Computed formation energy and volume per atom for crystals that contain tellurium

Calculated values of the formation energy and volume per atom for 12 crystals that contain tellurium are summarized below. The calculations used PBE as implemented in GPAW. The column for the mean atomic mass is derived from the formula rather than from the calculations.

\begin{tabular}{lrrrr}
\hline
crystal & structure & formation energy (eV/atom) & volume per atom (Å³) & mean atomic mass (u) \\
\hline
Cu2Te & antifluorite & 0.09 & 19.62 & 85 \\
Ga2TeS & P4/mmm & -0.04 & 22.46 & 75 \\
Fe4Te7S & R3 & -0.14 & 19.67 & 96 \\
Ge2SnTe3 & P-3m1 & -0.14 & 28.78 & 108 \\
Cr5Te8 & P-3m1 & -0.21 & 25.31 & 99 \\
Ga2TeS & Ima2 & -0.35 & 26.44 & 75 \\
Al5AgTe8 & F-43m & -0.35 & 28.74 & 90 \\
ZrPbTe3 & P6\_3/mmc & -0.38 & 32.55 & 136 \\
RbLiCu2Te2 & P-3m1 & -0.56 & 24.94 & 79 \\
Na2BiSbTeS3 & Cm & -0.63 & 26.09 & 75 \\
Ba2Sn2Te3Se3 & P-6m2 & -0.80 & 33.39 & 113 \\
Ca2TeSe & R-3m & -1.82 & 29.50 & 72 \\
\hline
\end{tabular}

The highest formation energy in the table belongs to Cu2Te (0.09 eV/atom), and the lowest to Ca2TeSe (−1.82 eV/atom). A higher formation energy is mostly accompanied by a smaller volume per atom in this set, though not in every case. Compared with RbLiCu2Te2, Ge2SnTe3 has a higher formation energy (−0.14 eV/atom versus −0.56 eV/atom) but a volume per atom that is larger (28.78 Å³ versus 24.94 Å³), contrary to the general tendency.